For 13 crystals of three elements, the table gives the density and mean nearest-neighbour distance, all calculated in UPET 0.3.1 at the PET-OMAD-S level.

| crystal | structure | density (g/cm³) | mean nearest-neighbour distance (Å) |
|---|---|---|---|
| Y4As3P | Pm-3m | 5.432 | 2.86 |
| In2Ag3Au | P-6m2 | 11.176 | 2.77 |
| LiInSe2 | I4/mcm | 5.110 | 2.75 |
| TaWMo | Amm2 | 15.813 | 2.74 |
| NaLuS2 | R-3m | 5.125 | 2.73 |
| Cd2TeSe | R3m | 5.755 | 2.68 |
| Cd6Se5S | Cm | 5.530 | 2.60 |
| Al2CuRh | P4/mmm | 7.042 | 2.56 |
| Ru3MoGe4 | R3 | 9.993 | 2.45 |
| Cd3Cu3P4 | P-43m | 5.939 | 2.43 |
| Zn6TeS5 | Cm | 4.577 | 2.34 |
| Ti4Mo3N7 | C2/m | 7.156 | 2.08 |
| SrCaO4 | I422 | 4.302 | 1.83 |

There is no clear connection between the density and the mean nearest-neighbour distance for these crystals. Y4As3P comes out on top for mean nearest-neighbour distance with 2.86 Å, while SrCaO4 sits at the bottom with 1.83 Å.